### Table of shear modulus, bulk modulus, lattice parameter a and entropy at 298 K for crystals of the NiAs type

The table below lists shear modulus, bulk modulus, lattice parameter a and entropy at 298 K for 18 crystals of the NiAs type. All values were calculated at the PET-OMAD-S level with UPET.

```
crystal	shear modulus (GPa)	bulk modulus (GPa)	a (Å)	entropy at 298 K (J/(K·mol of atoms))
MoP	125.4	214.20	3.156	24
VAs	97.9	146.15	3.227	26
CoSb	69.1	136.35	3.831	33
AlRh	63.6	170.66	2.889	28
AlRu	54.7	177.43	2.850	28
NiSb	53.1	113.77	3.916	35
PtSn	46.3	133.70	4.121	42
NiAs	42.8	143.01	3.607	34
RhTe	36.7	134.56	4.029	40
NiTe	36.4	107.62	3.992	39
AlAg	32.2	112.19	2.903	35
PtBi	31.2	110.27	4.357	49
PdSb	28.9	112.00	4.086	42
BaO	28.1	71.25	3.765	34
PdTe	24.1	108.99	4.175	44
NiS	19.6	145.19	3.403	32
CdS	15.7	77.84	3.812	39
InAs	15.5	63.55	3.948	45
```

There is a tendency for the lattice parameter a to be larger in crystals whose entropy at 298 K is higher, with some exceptions. AlAg and CoSb do not follow this tendency. AlAg has the higher entropy at 298 K (35 J/(K·mol of atoms) against 33 J/(K·mol of atoms)), but its lattice parameter a (2.903 Å) is smaller than that of CoSb (3.831 Å). At the upper end of the entropy at 298 K range is PtBi with 49 J/(K·mol of atoms). At the lower end is MoP with 24 J/(K·mol of atoms).